## Transverse speed of sound, Poisson's ratio and Young's modulus of crystals that contain nitrogen

Below are the transverse speed of sound, Poisson's ratio and Young's modulus of 10 crystals that contain nitrogen. The calculations used PET-MAD-S 1.6 as implemented in UPET.

\begin{tabular}{lrrr}
\hline
crystal & transverse speed of sound (km/s) & Poisson's ratio & Young's modulus (GPa) \\
\hline
Zr3Si3N8 (Pm) & 2.9 & 0.412 & 94 \\
Ti2N (R-3m) & 3.7 & 0.324 & 176 \\
Al2B2PN3 (Cm) & 4.9 & 0.311 & 173 \\
ScAlIn2N4 (I-42m) & 3.5 & 0.309 & 175 \\
Zr2SiN4 (I-42d) & 4.1 & 0.299 & 219 \\
Sc3GaIn2N6 (P2/m) & 4.2 & 0.270 & 282 \\
ZrInN2 (P4/mmm) & 3.8 & 0.266 & 291 \\
HfTi2CN2 (Immm) & 4.5 & 0.226 & 403 \\
Zr6CN5 (C2/m) & 4.5 & 0.225 & 350 \\
Hf3NbC2N2 (Cm) & 3.6 & 0.222 & 374 \\
\hline
\end{tabular}

Compared pair by pair, the crystal whose Young's modulus is higher usually has the lower Poisson's ratio. The tendency does not hold for Ti2N and Al2B2PN3. Although Ti2N has a higher Young's modulus (176 GPa against 173 GPa), its Poisson's ratio of 0.324 is higher than the 0.311 of Al2B2PN3.